Defect formation energy, maximum shift of a host atom and outward shift of the neighbours in point defects in crystals that contain oxygen, computed values

Here you find calculated defect formation energy, maximum shift of a host atom and outward shift of the neighbours for 19 point defects in crystals that contain oxygen. The method is SevenNet-0, and the program is SevenNet.

| crystal | crystal structure | defect | defect formation energy (eV) | max. shift of a host atom (Å) | mean outward shift of neighbours (Å) |
|---|---|---|---|---|---|
| KLiTa2O6 | C2 | Ta vacancy (site 2 of 2), cell of 29 atoms | 14.648 | 0.6 | 0.05 |
| ZrTi3O8 | Cm | Zr vacancy, cell of 47 atoms | 12.582 | 1.2 | 0.20 |
| CaZrNb2O8 | C2 | Nb vacancy (site 1 of 2), cell of 23 atoms | 12.203 | 0.6 | 0.24 |
| MgZnCdO3 | Cmc2_1 | Mg vacancy, cell of 23 atoms | 7.683 | 0.4 | 0.25 |
| Mg4ZnO5 | R-3m | O vacancy (site 2 of 3), cell of 39 atoms | 7.431 | 0.0 | 0.02 |
| LuScSi2O7 | C2 | O vacancy (site 2 of 4), cell of 32 atoms | 6.601 | 0.5 | -0.14 |
| ZrHfO4 | P2_1/c | O vacancy (next to 1 Hf and 2 Zr), cell of 35 atoms | 6.281 | 0.1 | 0.09 |
| HfO2 | P2_1/c | Hf vacancy, cell of 23 atoms | 5.233 | 0.4 | 0.20 |
| AlGa3O6 | Cm | O vacancy (site 6 of 6), cell of 29 atoms | 5.173 | 0.5 | 0.00 |
| LaYO3 | P3m1 | O vacancy (site 3 of 9), cell of 44 atoms | 5.157 | 0.5 | -0.16 |
| MgZnO2 | P3m1 | O vacancy (next to 1 Mg and 3 Zn), cell of 35 atoms | 4.941 | 0.2 | -0.13 |
| K2NbSbO6 | Pmm2 | O vacancy (site 3 of 5), cell of 29 atoms | 3.500 | 0.3 | 0.21 |
| TiRuO4 | P-42_1m | O vacancy (next to 2 Ru and 1 Ti), cell of 23 atoms | 3.030 | 0.2 | 0.16 |
| Sr2TiNbO6 | Fm-3m | Sr vacancy, cell of 29 atoms | 2.885 | 0.1 | 0.06 |
| SrSnO3 | Imma | Sr-on-Sn antisite, cell of 30 atoms | 2.294 | 0.2 | 0.21 |
| Zr3TiO8 | I-42m | Ti-on-Zr antisite (8-fold site), cell of 24 atoms | 2.019 | 0.1 | -0.07 |
| CuBiSeO | P4/nmm | Bi-on-Cu antisite, cell of 32 atoms | 1.476 | 0.3 | 0.24 |
| Rh2O3 | R-3c | Rh vacancy, cell of 39 atoms | 0.859 | 0.2 | 0.18 |
| K2TaNbO6 | Fm-3m | Ta-on-Nb antisite, cell of 40 atoms | -1.170 | 0.0 | -0.01 |

In this table, outward shift of the neighbours and maximum shift of a host atom show no clear relation. The O vacancy in LaYO3 has the smallest outward shift of the neighbours of all entries. The Mg vacancy in MgZnCdO3 has the largest outward shift of the neighbours.

Each defect is neutral. Its energy counts atoms that are exchanged with the pure elements.